# Calculated Debye temperature and mean nearest-neighbour distance for crystals that contain molybdenum

This table lists Debye temperature and mean nearest-neighbour distance for 11 crystals that contain molybdenum, all calculated with PET-OMat-S in UPET.

<table>
<tr><th>crystal</th><th>elastic Debye temperature (K)</th><th>mean nearest-neighbour distance (Å)</th></tr>
<tr><td>TaNbMo2C2 (P3m1)</td><td>461.82</td><td>2.1465</td></tr>
<tr><td>W2MoO9 (P4/mmm)</td><td>639.11</td><td>1.9197</td></tr>
<tr><td>NbWMo2 (Cmmm)</td><td>375.80</td><td>2.7396</td></tr>
<tr><td>FeMo2 (P-3m1)</td><td>355.70</td><td>2.6175</td></tr>
<tr><td>CrW4MoN6 (P1)</td><td>490.53</td><td>2.1293</td></tr>
<tr><td>Ti6NbCu4Mo (Pmmm)</td><td>317.59</td><td>2.6810</td></tr>
<tr><td>VMoN2 (Pmm2)</td><td>792.44</td><td>2.1139</td></tr>
<tr><td>Hf3MoN4 (Pmn2_1)</td><td>539.90</td><td>2.2491</td></tr>
<tr><td>Ti2TaRu4Mo (P4/mmm)</td><td>304.48</td><td>2.6867</td></tr>
<tr><td>AlRu2Mo (Heusler)</td><td>382.57</td><td>2.6453</td></tr>
<tr><td>Zn6Mo (Fm-3m)</td><td>358.16</td><td>2.7289</td></tr>
</table>

The range of Debye temperature runs from 304.48 K for Ti2TaRu4Mo up to 792.44 K for VMoN2. Debye temperature and mean nearest-neighbour distance mostly pull in opposite directions in this table. It doesn't hold for NbWMo2 compared with Ti6NbCu4Mo. Its Debye temperature is higher (375.80 K against 317.59 K), yet its mean nearest-neighbour distance, at 2.7396 Å, is larger than that of Ti6NbCu4Mo, at 2.6810 Å. Take the 3 crystals that contain nitrogen: mean Debye temperature 607.62 K. The others: mean Debye temperature 399.40 K.